**Crystals of two elements: Fermi velocity and net spin moment per atom**

Here are Fermi velocity and net spin moment per atom for 12 crystals of two elements. Every value was calculated with LDA, using Quantum ESPRESSO 7.5. For the structures themselves, a prior relaxation with PBE was used.

```
crystal  structure  mean Fermi velocity (×10⁵ m/s)  net moment per atom (μB)
Ni2Pd        P-3m1                           2.427                     0.548
Mn2Ni       I4/mmm                           2.253                     0.034
Ni3Pt         P2/m                           2.539                     0.487
MnAu2       I4/mmm                           7.438                     1.332
FeCo2    CdI2 type                           2.920                     1.926
Co2Ir       I4/mmm                           3.034                     1.087
TiIn       WC type                           2.414                     0.002
Ni2Pt       I4/mmm                           2.704                     0.545
CoRu          C2/m                           3.078                     0.461
Fe3Sn        Fm-3m                           3.259                     1.619
Mg2Co    CdI2 type                           2.815                     0.391
FeCo2       I4/mmm                           3.667                     1.913
```

Of all entries, FeCo2 (CdI2 type) shows the largest net spin moment per atom, 1.926 μB, and TiIn the smallest, 0.002 μB. In general, a higher Fermi velocity comes with a larger net spin moment per atom in this table. Compare MnAu2 with FeCo2 (CdI2 type): MnAu2 has the higher Fermi velocity, 7.438 ×10⁵ m/s against 2.920 ×10⁵ m/s, while its net spin moment per atom of 1.332 μB is smaller than the 1.926 μB of FeCo2 (CdI2 type).